Here we collect calculated shear modulus, longitudinal speed of sound, density of states near the Fermi level and Debye temperature for 13 crystals that contain ruthenium. The calculations used PBEsol and were run in the unnamed code.

| crystal | structure | shear modulus (GPa) | longitudinal speed of sound (km/s) | DOS within 0.2 eV of the Fermi level (states/eV per atom) | elastic Debye temperature (K) |
|---|---|---|---|---|---|
| Ru2SiGe | Heusler | 100.04 | 6.3 | 0.16 | 456.0 |
| TiRuPb2O6 | P4/mmm | 79.87 | 5.8 | 0.37 | 431.1 |
| Ta2RuN3 | P-62m | 99.86 | 6.0 | 0.41 | 422.0 |
| Ta5RuW4 | P4/mmm | 97.72 | 4.7 | 0.50 | 309.4 |
| Al5RuW2 | P4/mmm | 76.51 | 5.7 | 0.56 | 407.3 |
| NbRuN | P4/nmm | 154.73 | 7.2 | 0.70 | 580.3 |
| ZrRuN2 | P4/mmm | 84.00 | 6.9 | 0.74 | 477.8 |
| TiNbRu2 | P4/mmm | 91.72 | 6.2 | 0.75 | 417.7 |
| Nb2CuRu | P4/mmm | 54.15 | 5.4 | 0.80 | 322.6 |
| TiTaRu2 | Heusler | 80.34 | 5.5 | 0.94 | 351.9 |
| NiCuRu | P3m1 | 104.18 | 6.0 | 1.14 | 461.7 |
| NbRu | P4/mmm | 57.80 | 5.6 | 1.16 | 318.5 |
| AlCuRu2 | Heusler | 101.29 | 6.2 | 1.19 | 465.1 |

Crystals with a higher Debye temperature mostly have a higher longitudinal speed of sound as well, though this is a tendency and not a strict rule. The trend does not hold for TiRuPb2O6 and TiNbRu2. The Debye temperature is 431.1 K for TiRuPb2O6 and 417.7 K for TiNbRu2, while the longitudinal speed of sound is 5.8 km/s and 6.2 km/s respectively, so the longitudinal speed of sound of TiRuPb2O6 is lower. The 3 crystals that contain nitrogen have a mean Debye temperature of 493.4 K, compared with 394.1 K for the others. The Debye temperature ranges from 309.4 K for Ta5RuW4 to 580.3 K for NbRuN.